## Longitudinal speed of sound, transverse speed of sound and volume per atom in crystals of four elements

Below are longitudinal speed of sound, transverse speed of sound and volume per atom for 7 crystals of four elements. The values come from SevenNet-l3i5 calculations run in SevenNet.

```json
[
  {"crystal": "CuAg2PtSn2 (Immm)", "longitudinal speed of sound (km/s)": 2.999, "transverse speed of sound (km/s)": 1.05, "volume per atom (Å³)": 19.3},
  {"crystal": "Ba3HfSn2O9 (Cmmm)", "longitudinal speed of sound (km/s)": 6.076, "transverse speed of sound (km/s)": 3.56, "volume per atom (Å³)": 14.7},
  {"crystal": "MgIn4CdO8 (F-43m)", "longitudinal speed of sound (km/s)": 5.698, "transverse speed of sound (km/s)": 2.83, "volume per atom (Å³)": 13.9},
  {"crystal": "TiNi2IrSi4 (Pm)", "longitudinal speed of sound (km/s)": 5.399, "transverse speed of sound (km/s)": 2.58, "volume per atom (Å³)": 12.9},
  {"crystal": "W3GeSn2O15 (Cm)", "longitudinal speed of sound (km/s)": 5.520, "transverse speed of sound (km/s)": 2.68, "volume per atom (Å³)": 12.7},
  {"crystal": "Ti2MnCdO6 (R-3)", "longitudinal speed of sound (km/s)": 6.488, "transverse speed of sound (km/s)": 3.09, "volume per atom (Å³)": 11.7},
  {"crystal": "MgZnAl4O8 (Cm)", "longitudinal speed of sound (km/s)": 8.438, "transverse speed of sound (km/s)": 4.15, "volume per atom (Å³)": 10.0}
]
```

Sorting by transverse speed of sound brings out a trend. A higher transverse speed of sound generally means a higher longitudinal speed of sound. The tendency does not always hold. For Ba3HfSn2O9, the transverse speed of sound is higher than for Ti2MnCdO6 (3.56 km/s against 3.09 km/s), and still its longitudinal speed of sound is lower (6.076 km/s against 6.488 km/s).